### Calculated volume per atom, density of states near the Fermi level and density of crystals of space group R3m

This entry gives the calculated volume per atom, density of states near the Fermi level and density for 13 crystals of space group R3m, obtained with LAK in VASP 6.6.1. The calculations do not produce the mean atomic mass. The formula alone determines it.

| crystal | volume per atom (Å³) | mean atomic mass (u) | DOS within 0.2 eV of the Fermi level (states/eV per atom) | density (g/cm³) |
|---|---|---|---|---|
| Si3Ge4Sn2C | 22.589 | 62 | 0.06 | 4.59 |
| SiSn | 28.357 | 73 | 0.06 | 4.30 |
| AlCuTe2 | 28.978 | 86 | 0.06 | 4.95 |
| AlIn4As2N3 | 19.713 | 68 | 0.08 | 5.71 |
| GaIn4As2N3 | 20.109 | 72 | 0.08 | 5.95 |
| MgSiAsP | 22.836 | 40 | 0.16 | 2.88 |
| Hf2Ti2WC5 | 11.262 | 70 | 0.19 | 10.27 |
| HfTa2WC4 | 11.403 | 97 | 0.29 | 14.06 |
| VWCN | 9.985 | 65 | 0.43 | 10.84 |
| SnPbSbP | 35.572 | 120 | 0.45 | 5.59 |
| VWCO | 10.540 | 66 | 0.50 | 10.35 |
| HfTaSiC | 14.953 | 100 | 0.63 | 11.09 |
| HgRuP2 | 21.852 | 91 | 0.78 | 6.91 |

The density and the density of states near the Fermi level mostly rise together: a higher density usually comes with a higher density of states near the Fermi level. Against the trend, the density of states near the Fermi level of HfTa2WC4 is lower than that of HgRuP2, 0.29 states/eV per atom against 0.78 states/eV per atom, although its density is higher, 14.06 g/cm³ against 6.91 g/cm³. Averaged over the 3 crystals that contain arsenic, the density of states near the Fermi level is 0.11 states/eV per atom. The remaining crystals average 0.34 states/eV per atom. The density hardly differs between Hf2Ti2WC5 and VWCO, at 10.27 g/cm³ and 10.35 g/cm³, while the density of states near the Fermi level differs clearly, at 0.19 states/eV per atom and 0.50 states/eV per atom.